### A table of crystals that contain iodine with shear modulus, elastic constant C13 and Poisson's ratio

So we have 9 crystals that contain iodine. For each, the table shows the shear modulus, elastic constant C13 and Poisson's ratio, calculated with r2SCAN+D3(BJ). The code was the unnamed code.

```
crystal           shear modulus (GPa)  C13 (GPa)  Poisson's ratio
HgI2 (P4_2/nmc)                   5.4         11           0.3265
LaIO (P4/nmm)                    22.5         16           0.2093
SrCaSbI (P4/mmm)                 20.7          8           0.2328
CuI2 (P4_2/nmc)                   7.3         16           0.3389
YIO (P4/nmm)                     23.7         12           0.2283
CdI2 (P4_2/nmc)                   5.6          9           0.3104
ZnI2 (P4_2/nmc)                   8.6          9           0.2670
YI (P-3m1)                        7.7          9           0.3576
MgI2 (P4_2/nmc)                   5.7          8           0.2966
```

The Poisson's ratio runs from 0.2093 for LaIO up to 0.3576 for YI. Now compare the shear modulus with the Poisson's ratio. A higher shear modulus mostly comes with a lower Poisson's ratio.

The trend isn't perfect. Compare YI with CdI2. Shear modulus: 7.7 GPa and 5.6 GPa. Poisson's ratio: 0.3576 and 0.3104. So YI has the higher shear modulus, but its Poisson's ratio is higher. Follow one element down its group: ZnI2 0.2670, CdI2 0.3104, HgI2 0.3265. The Poisson's ratio increases at every step.